Below are the calculated change in volume per atom, density of states near the Fermi level and distance to the site's neighbours of 19 point defects in crystals that contain nitrogen. The calculations used LDA as implemented in CP2K 2026.2.

| crystal | crystal structure | defect | change in volume (%) | DOS within 0.4 eV of the Fermi level (states/eV per atom) | mean distance to neighbours (Å) |
|---|---|---|---|---|---|
| VN | NiAs type | 25% S | 11.9 | 0.6 | 2.310 |
| TiMoN2 | P3m1 | 25% P | 10.8 | 0.5 | 2.433 |
| CrMo3CN3 | P3m1 | O-doped, cell of 32 atoms | 0.0 | 0.5 | 2.197 |
| Ti2N | I4_1/amd | 10% C | 0.6 | 0.5 | 2.053 |
| ZrTiN2 | Cmmm | 12.5% Sn | 2.0 | 0.4 | 2.173 |
| Zr3Ti4N7 | Immm | 25% Sn | 6.1 | 0.4 | 2.281 |
| ZrTiCN | R3m | 25% Sn | 3.5 | 0.3 | 2.231 |
| ZrN | rock salt | 25% C | 1.9 | 0.3 | 2.275 |
| Zr3CN2 | I4/mmm | 25% O | -0.2 | 0.3 | 2.300 |
| GaIn5As3N3 | P31m | 20% Ge | -1.3 | 0.2 | 2.418 |
| B2AsN | Pm | 16.7% Si | 28.6 | 0.2 | 2.513 |
| AlGaAsN | P3m1 | Cd-doped, −1% biaxial strain in the (0001) plane, cell of 36 atoms | 1.4 | 0.2 | 2.165 |
| Ga4As3N | Cm | 16.7% Ge | -0.3 | 0.2 | 2.434 |
| YSc4N5 | I4/mmm | 20% O | -1.4 | 0.1 | 2.310 |
| In3AsPN | P3m1 | Se-doped, cell of 24 atoms | 1.5 | 0.1 | 2.651 |
| Al2InPN2 | P3m1 | C-doped, cell of 24 atoms | -0.2 | 0.1 | 1.886 |
| B4AsPN2 | P1 | 25% C | 1.2 | 0.1 | 1.525 |
| AlGaPN | Pmm2 | Sn-doped, cell of 32 atoms | 1.8 | 0.1 | 2.280 |
| Al8P3N5 | P3m1 | 4.17% Pb | 1.6 | 0.1 | 2.532 |

The distance to the site's neighbours and the change in volume per atom vary largely independently of one another across the table. B2AsN with 16.7% Si and Al8P3N5 with 4.17% Pb have nearly the same distance to the site's neighbours (2.513 Å and 2.532 Å), yet their changes in volume per atom differ clearly: 28.6 % and 1.6 %.